The table lists the density and mean nearest-neighbour distance of 11 crystals that contain nitrogen, calculated with optB88-vdW in VASP.

```
crystal,density (g/cm³),mean nearest-neighbour distance (Å)
AgNO2 (Imm2),4.757,1.51
InBN2 (Cm),6.158,1.74
GaN (wurtzite),5.946,1.96
SrZn2N2 (P2/m),5.436,2.11
VMoN2 (P-6m2),7.687,2.11
Ga2AsN (P3m1),5.480,2.12
Sr2ZnN2 (I4/mmm),4.678,2.12
TaVN2 (P4/mmm),10.794,2.15
Hf3TiN4 (P4/mmm),11.813,2.20
ZrNb5N6 (Cmmm),7.865,2.21
HfMoN2 (P312),11.409,2.23
```

Crystals with a larger mean nearest-neighbour distance tend to have a higher density as well. Compare Sr2ZnN2 and InBN2: mean nearest-neighbour distance 2.12 Å and 1.74 Å, density 4.678 g/cm³ and 6.158 g/cm³. Despite the larger mean nearest-neighbour distance, Sr2ZnN2 has the lower density. A similar mean nearest-neighbour distance does not imply a similar density: Hf3TiN4 has 2.20 Å and 11.813 g/cm³, ZrNb5N6 has 2.21 Å and 7.865 g/cm³. The largest mean nearest-neighbour distance belongs to HfMoN2 and the smallest mean nearest-neighbour distance to AgNO2.